Listed in the table are the defect formation energy and maximum shift of a host atom of 11 point defects in crystals that contain gallium, computed with PBEsol using the VASP code.

\begin{tabular}{lrrrr}
\hline
crystal & crystal structure & defect & defect formation energy (eV) & max. shift of a host atom (Å) \\
\hline
Ga4As3P & P-43m & H interstitial, cell of 33 atoms & 1.68 & 0.48 \\
GaIn3O6 & R3 & In vacancy (site 2 of 3), cell of 39 atoms & 8.62 & 0.34 \\
Al4GaN5 & R3m & Al vacancy (site 2 of 4), cell of 39 atoms & 9.21 & 0.26 \\
Ga5In3N8 & P3m1 & In-on-Ga antisite (site 5 of 5), cell of 48 atoms & 1.10 & 0.17 \\
Al3Ga2Sb2As3 & R3m & Al-on-Sb antisite (next to 4 Ga), cell of 30 atoms & 1.43 & 0.15 \\
Al5GaSb6 & Pm & Ga-on-Sb antisite (site 3 of 6), cell of 24 atoms & 1.71 & 0.13 \\
GaInAs2 & R3m & As-on-In antisite, cell of 28 atoms & 1.50 & 0.09 \\
GaCuO2 & R-3m & Cu vacancy, cell of 27 atoms & 1.12 & 0.07 \\
AlGaCu2O4 & P-3m1 & Cu vacancy, −1.2\% biaxial strain in the (0001) plane, cell of 31 atoms & 1.23 & 0.05 \\
AlGa7Au4 & Amm2 & Ga-on-Au antisite (next to 8 Ga), cell of 24 atoms & 0.79 & 0.05 \\
AlGaInP3 & P3m1 & Al-on-Ga antisite (site 1 of 2), cell of 36 atoms & -0.37 & 0.01 \\
\hline
\end{tabular}

Of all the crystals in the table, the Al vacancy in Al4GaN5 has the highest defect formation energy, at 9.21 eV, and the Al-on-Ga antisite in AlGaInP3 the lowest defect formation energy, at -0.37 eV. A higher defect formation energy and a larger maximum shift of a host atom tend to go together in these crystals, even if not every crystal fits the pattern. Look at the As-on-In antisite in GaInAs2 and the In-on-Ga antisite in Ga5In3N8 to see that the rule is not strict: the As-on-In antisite in GaInAs2 has a higher defect formation energy (1.50 eV against 1.10 eV), but a smaller maximum shift of a host atom (0.09 Å against 0.17 Å). Compare the H interstitial in Ga4As3P and the Ga-on-Sb antisite in Al5GaSb6. Their defect formation energy is very similar, 1.68 eV against 1.71 eV, while the maximum shift of a host atom is 0.48 Å for the H interstitial in Ga4As3P and 0.13 Å for the Ga-on-Sb antisite in Al5GaSb6.

All defects considered here are neutral, and their energies refer to atoms exchanged with the pure elements.